## Crystals of space group C2/m: Fermi velocities

We calculated the Fermi velocities of 19 crystals of space group C2/m with r2SCAN. The calculations were run in GPAW. The results are in the table. Unlike the other columns, the mean atomic mass is not calculated. It is taken from the formula.

| crystal | mean atomic mass (u) | mean Fermi velocity (×10⁵ m/s) |
|---|---|---|
| S | 32.06 | 5.020 |
| Si2GeB | 34.90 | 8.946 |
| Si2GeC | 35.20 | 7.668 |
| AlGa | 48.35 | 13.527 |
| Ti2SiGe | 49.11 | 3.601 |
| FeCo2Pd | 70.03 | 4.143 |
| TiMo | 71.91 | 3.572 |
| Cu3Ag | 74.63 | 10.701 |
| Al2WMo | 83.44 | 6.773 |
| CuAg | 85.71 | 10.415 |
| Cu3Pt | 96.43 | 7.245 |
| RhRu | 101.99 | 4.290 |
| InAg | 111.34 | 12.686 |
| InSb | 118.29 | 11.915 |
| Te | 127.60 | 5.632 |
| GaAuTe2 | 130.47 | 8.394 |
| ZrNbRe2 | 139.14 | 6.289 |
| NbRe2Mo | 140.32 | 6.525 |
| HfNbRe2 | 160.95 | 6.271 |

There is no clear trend between Fermi velocity and mean atomic mass in this set of crystals. Of all the crystals, AlGa has the highest Fermi velocity (13.527 ×10⁵ m/s). TiMo has the lowest Fermi velocity (3.572 ×10⁵ m/s). Of the crystals in the table, 3 contain silver. On average, their Fermi velocity is 11.267 ×10⁵ m/s. For the remaining ones it is 6.863 ×10⁵ m/s.